**Elastic constant C33, Young's modulus and Debye temperature of crystals of space group I4/mmm that contain platinum, a worked exercise**

We begin with a table of 8 crystals of space group I4/mmm that contain platinum, giving the elastic constant C33, Young's modulus and Debye temperature of each as calculated with PET-OMat-S in the program UPET 0.3.1.

| crystal | C33 (GPa) | Young's modulus (GPa) | elastic Debye temperature (K) |
|---|---|---|---|
| Fe2NiPt | 167.2 | 255.60 | 452 |
| Co2NiPt | 245.7 | 238.04 | 393 |
| V8Pt | 260.4 | 153.44 | 368 |
| Fe4Pt | 203.2 | 160.72 | 335 |
| MnFe3Pt4 | 252.7 | 191.24 | 306 |
| MnFe2Pt5 | 299.3 | 211.42 | 303 |
| Mn4Pt5 | 199.4 | 139.70 | 256 |
| Pd3Pt5 | 244.8 | 123.95 | 216 |

As a general tendency, where the Young's modulus is higher, the Debye temperature is higher too. This does not hold for every pair. Although the Young's modulus of MnFe2Pt5 (211.42 GPa) is higher than that of V8Pt (153.44 GPa), the Debye temperature of MnFe2Pt5 is lower: 303 K against 368 K. Taking the 4 crystals that contain iron on their own, we find a mean Young's modulus of 204.75 GPa. For the remainder the mean is 163.78 GPa.